Calculations with revPBE in GPAW were carried out for 12 films with (001) faces. The resulting density of states near the Fermi level and work function are summarized in the table. The crystal structures had previously been relaxed with PBE.

| crystal | crystal structure | film | DOS within 0.2 eV of the Fermi level (states/eV per atom) | work function (eV) |
|---|---|---|---|---|
| TiSi2(001) | Fddd | 4.3 Å | 0.764 | 3.82 |
| YBi(001) | rock salt | 15.8 Å | 0.139 | 3.85 |
| MoO2(001) | P4_2/mnm | 8.0 Å | 0.590 | 3.90 |
| In(001) | bcc | 5.7 Å | 0.601 | 3.91 |
| HfSi(001) | Pnma | 5.2 Å | 0.908 | 4.05 |
| AuSb2(001) | Pa-3 | 10.2 Å | 0.383 | 4.08 |
| AgAuPd(001) | – | 12 Å, Ag at the surface | 0.400 | 4.13 |
| AuSn4(001) | – | 10 Å, Sn at the surface | 0.471 | 4.21 |
| WGe2(001) | I4/mmm | 16.6 Å | 0.637 | 4.38 |
| SnP(001) | rock salt | 5.6 Å | 0.353 | 4.46 |
| Fe2Ni(001) | I4/mmm | 22.2 Å | 0.855 | 4.49 |
| MnB(001) | Pnma | 8.2 Å | 0.634 | 4.68 |

Within this set, the density of states near the Fermi level cannot be inferred from the work function, as no clear trend connects the two. The density of states near the Fermi level of SnP(001) is 0.353 states/eV per atom, that of Fe2Ni(001) is 0.855 states/eV per atom, although their work functions are close, at 4.46 eV and 4.49 eV. The density of states near the Fermi level is highest for HfSi(001) (0.908 states/eV per atom) and lowest for YBi(001) (0.139 states/eV per atom).